### Density of states near the Fermi level and Fermi velocity: values for crystals of two elements

The following entries cover 13 crystals of two elements. Their density of states near the Fermi level and Fermi velocity are calculated values, obtained with LDA in GPAW 26.7.0. The calculations start from structures relaxed beforehand with r2SCAN.

| crystal | DOS within 0.2 eV of the Fermi level (states/eV per atom) | mean Fermi velocity (×10⁵ m/s) |
|---|---|---|
| Au3Sn (Fm-3m) | 0.20 | 11.7 |
| Ag3Sn (I4/mmm) | 0.30 | 9.0 |
| SiGe (NiAs type) | 0.36 | 11.3 |
| BaSi2 (P6/mmm) | 0.59 | 5.6 |
| Rh2Ru (Immm) | 0.96 | 5.0 |
| Al2Cu (antifluorite) | 0.28 | 11.4 |
| AlCo (CsCl type) | 0.43 | 3.2 |
| FeNi3 (Cu3Au type) | 0.78 | 3.1 |
| GaSb (I-4m2) | 0.39 | 11.9 |
| InAg3 (Cu3Au type) | 0.30 | 12.4 |
| SnAs (rock salt) | 0.33 | 14.6 |
| VNi2 (Immm) | 0.87 | 3.5 |
| TaZn3 (Cu3Au type) | 0.32 | 5.8 |

There is a general tendency for the density of states near the Fermi level to be lower in crystals with a higher Fermi velocity. Compared with Ag3Sn, GaSb has the higher Fermi velocity (11.9 ×10⁵ m/s against 9.0 ×10⁵ m/s) and yet the higher density of states near the Fermi level (0.39 states/eV per atom against 0.30 states/eV per atom). A further exception is found in SnAs and Al2Cu. Although the Fermi velocity of SnAs is higher, at 14.6 ×10⁵ m/s compared with 11.4 ×10⁵ m/s, its density of states near the Fermi level (0.33 states/eV per atom) is higher than that of Al2Cu (0.28 states/eV per atom). The Fermi velocity is highest for SnAs and lowest for FeNi3, the two values being 14.6 ×10⁵ m/s and 3.1 ×10⁵ m/s. A mean Fermi velocity of 11.8 ×10⁵ m/s is found for the 3 crystals that contain tin, and one of 7.3 ×10⁵ m/s for the remainder.